# Values of band gap, mean nearest-neighbour distance, surface energy and electron affinity in films that contain germanium

We computed the band gap, mean nearest-neighbour distance, surface energy and electron affinity of 9 films that contain germanium at the LDA level in GPAW 26.7.0, and the table gathers the values.

```
crystal           crystal structure    film  band gap (eV)  mean nearest-neighbour distance (Å)  surface energy (J/m²)  electron affinity (eV)
SiGeN2O(010)                     Cc   5.6 Å            2.0                               1.6728                   2.08                     4.6
ZnGeN2(100)                  Pna2_1   5.4 Å            1.5                               1.7945                   1.82                     4.4
GeO2(100)                    rutile   6.6 Å            2.4                               1.8402                   1.40                     6.4
Si2Ge2SnC(100)                 Imm2   3.8 Å            0.8                               2.0268                   1.00                     4.3
Si2GeSnC2(11-20)               P3m1   3.5 Å            0.6                               1.9094                   0.92                     4.3
Ge3C(11-20)                    P3m1   7.2 Å            0.5                               2.1073                   0.67                     4.4
GeSnS2(010)                      Cm   5.8 Å            0.2                               2.4156                   0.51                     4.2
Sc2GeTe3Se(010)                Imm2   8.6 Å            0.2                               2.6696                   0.46                     4.4
Cs2GeCl6(111)                 Fm-3m  17.1 Å            2.0                               2.5572                   0.13                     4.7
```

As a rule, though not a strict one, the electron affinity increases along with the band gap. One exception is given by Si2Ge2SnC(100) and Sc2GeTe3Se(010): the band gap is larger for Si2Ge2SnC(100) (0.8 eV) than for Sc2GeTe3Se(010) (0.2 eV), while the electron affinity is smaller for Si2Ge2SnC(100) (4.3 eV) than for Sc2GeTe3Se(010) (4.4 eV). The mean band gap is 0.5 eV among the 3 entries that contain tin and 1.4 eV among those that do not.